Calculations with rSCAN, carried out in VASP 6.6.1, provided the elastic constant C12, mean nearest-neighbour distance and elastic constant C11 of the 10 crystals with the fcc structure given in the table.

| crystal | C12 (GPa) | mean nearest-neighbour distance (Å) | C11 (GPa) |
|---|---|---|---|
| Li | 11.4 | 3.10 | 15.13 |
| Cd | 40.7 | 3.14 | 74.65 |
| Ag | 94.9 | 2.90 | 127.61 |
| Au | 147.8 | 2.92 | 172.30 |
| Pd | 173.8 | 2.76 | 218.01 |
| Pt | 245.2 | 2.79 | 327.09 |
| Rh | 201.1 | 2.69 | 445.73 |
| Ru | 247.7 | 2.68 | 502.88 |
| Re | 299.3 | 2.75 | 585.52 |
| Ir | 251.2 | 2.72 | 626.17 |

Of the crystals listed, Re has the highest elastic constant C12 (299.3 GPa) and Li the lowest elastic constant C12 (11.4 GPa). In general, a higher elastic constant C12 is accompanied by a higher elastic constant C11. Counter to this tendency, the elastic constant C11 of Pt (327.09 GPa) is lower than that of Rh (445.73 GPa), even though the elastic constant C12 of Pt is higher (245.2 GPa vs 201.1 GPa).